### Crystals that contain silicon: calculated band gaps

The values in this table were calculated, not taken from elsewhere: band gaps for 10 crystals that contain silicon, from mBJ runs in VASP. The structures were not relaxed in these runs, as that had already been done with r2SCAN. The mean atomic mass was not a result of the calculations but followed from the formula.

| crystal | structure | mean atomic mass (u) | band gap (eV) |
|---|---|---|---|
| RuSi | P2_13 | 64.58 | 0.247 |
| SiGeO4 | P2 | 27.45 | 6.922 |
| Hf2TiSiO8 | Cmm2 | 46.74 | 3.202 |
| Al2SiO5 | C2/c | 20.26 | 7.667 |
| Zn4SiGeO8 | P3m1 | 35.02 | 4.235 |
| ZrSi2O6 | C222 | 27.04 | 6.402 |
| ZrHfSi2O8 | Pmmm | 37.82 | 3.375 |
| SiSn | Pmma | 73.40 | 0.185 |
| SiO2 | P6_222 | 20.03 | 8.589 |
| Si7SnC8 | Cm | 25.71 | 2.377 |

The smallest band gap belonged to SiSn (0.185 eV) and the largest band gap to SiO2 (8.589 eV). The band gap and the mean atomic mass tended to move in opposite directions: where the band gap was larger, the mean atomic mass was mostly lower. Zn4SiGeO8 and Si7SnC8 did not fit this. The band gap of Zn4SiGeO8 was larger (4.235 eV against 2.377 eV), but its mean atomic mass was higher, 35.02 u against 25.71 u. Taking only the 7 crystals that contain oxygen, I got a mean band gap of 5.770 eV. The others gave a mean of 0.936 eV.